Crystals of space group I4/mmm: mean nearest-neighbour distance and linear thermal expansion coefficient at 300 K

The table below lists the mean nearest-neighbour distance and linear thermal expansion coefficient at 300 K of 20 crystals of space group I4/mmm. All values were calculated with PBEsol in VASP.

| crystal | mean nearest-neighbour distance (Å) | linear thermal expansion at 300 K (×10⁻⁶/K) |
|---|---|---|
| TaW2 | 2.74 | 4.71 |
| WMo2 | 2.72 | 4.80 |
| ZrTi3H8 | 1.92 | 5.61 |
| HfTa2C3 | 2.23 | 5.69 |
| ZrTa2C3 | 2.23 | 5.88 |
| Ta2Mo | 2.76 | 5.96 |
| InO | 2.20 | 6.92 |
| Al2Os | 2.60 | 7.17 |
| Al3Mo2 | 2.64 | 7.75 |
| YC2 | 1.68 | 9.98 |
| BaRu2As2 | 2.61 | 10.06 |
| YPd2Si2 | 2.53 | 10.61 |
| CaRu2As2 | 2.57 | 10.88 |
| InPd3 | 2.77 | 11.96 |
| LaNi2P2 | 2.44 | 13.97 |
| TiAl4 | 2.79 | 14.37 |
| SrAg2Si2 | 2.63 | 14.92 |
| SrRu2As2 | 2.59 | 15.00 |
| SrAu2Si2 | 2.64 | 15.34 |
| LiCu2P2 | 2.37 | 16.36 |

From these values, no clear connection between linear thermal expansion coefficient at 300 K and mean nearest-neighbour distance can be drawn. ZrTa2C3 and Ta2Mo have nearly the same linear thermal expansion coefficient at 300 K, 5.88 ×10⁻⁶/K and 5.96 ×10⁻⁶/K, but clearly different values of mean nearest-neighbour distance: 2.23 Å for ZrTa2C3 and 2.76 Å for Ta2Mo.